### Calculated density and volume per atom for crystals that contain tungsten

We look at 9 crystals that contain tungsten. Their density and volume per atom were calculated with TM. The code was VASP. Mean atomic mass comes from the formula alone. No calculation is needed.

| crystal | mean atomic mass (u) | density (g/cm³) | volume per atom (Å³) |
|---|---|---|---|
| AlIrWMo (Pmmm) | 124.7 | 14.032 | 14.8 |
| LuWO4 (Cmmm) | 70.5 | 9.224 | 12.7 |
| WMoSi4 (P4/nmm) | 65.4 | 8.172 | 13.3 |
| MgWSe4 (P2/c) | 87.3 | 6.250 | 23.2 |
| Ta3WC4 (Pm-3m) | 96.8 | 14.836 | 10.8 |
| Ta2WMoN4 (Pmm2) | 87.2 | 13.829 | 10.5 |
| Sr2WO4 (I4/mmm) | 60.4 | 7.054 | 14.2 |
| W2Ge (P-31m) | 146.8 | 13.350 | 18.3 |
| Rb2WCl6 (Fm-3m) | 63.1 | 4.019 | 26.1 |

Volume per atom and density tend to move in opposite directions. Where the volume per atom is larger, the density is usually lower. AlIrWMo and LuWO4 are one exception. The volume per atom of AlIrWMo is larger (14.8 Å³ against 12.7 Å³). But its density is higher (14.032 g/cm³ against 9.224 g/cm³). Why is AlIrWMo denser than LuWO4? Its atoms take up more room, but they are heavier: 124.7 u on average, against 70.5 u. Density is mean atomic mass divided by volume per atom. The higher mass more than makes up for the larger volume. W2Ge and WMoSi4 are another exception. The volume per atom of W2Ge is larger, 18.3 Å³ against 13.3 Å³. Yet its density is higher: 13.350 g/cm³ against 8.172 g/cm³. The mean atomic mass of W2Ge is 146.8 u. For WMoSi4 it is 65.4 u. This is why W2Ge is the denser crystal, even with the larger volume per atom. Density depends only on these two quantities. Rb2WCl6 has the largest volume per atom, at 26.1 Å³. Ta2WMoN4 has the smallest, at 10.5 Å³. 3 crystals here contain molybdenum. Their mean volume per atom is 12.9 Å³. For the others, it is 17.6 Å³.